**Volume per atom and density of crystals of two elements**

We calculated the volume per atom and density of 11 crystals of two elements with PET-MAD-S 1.6 in UPET. The table gives the values. The mean atomic mass was taken from the chemical formula and was not calculated.

```
crystal,volume per atom (Å³),density (g/cm³),mean atomic mass (u)
ZrB12 (Fm-3m),7.794,3.621,17
NaSi (C2/c),23.360,1.815,26
RbH (rock salt),26.694,2.690,43
LaAl4 (I4/mmm),20.993,3.905,49
SrS2 (I4/mmm),26.008,3.229,51
GaTe (I4/mcm),28.964,5.656,99
Ru2Mo (C2/c),14.218,11.605,99
TeSe (Imma),27.577,6.219,103
Cu2Pt (C2/m),12.955,13.766,107
SbTe3 (R3m),31.533,6.643,126
CaHg2 (P6/mmm),25.350,9.635,147
```

On the whole, the mean atomic mass was higher where the density was higher, although the tendency was not strict. Against this tendency, ZrB12 had a higher density than RbH (3.621 g/cm³ against 2.690 g/cm³) but a mean atomic mass that was lower (17 u against 43 u). The lower density of RbH came from its larger volume per atom. This was 26.694 Å³, compared with 7.794 Å³ for ZrB12, and it outweighed the heavier atoms of RbH. In this set, the density was highest for Cu2Pt, with 13.766 g/cm³, and lowest for NaSi, with 1.815 g/cm³.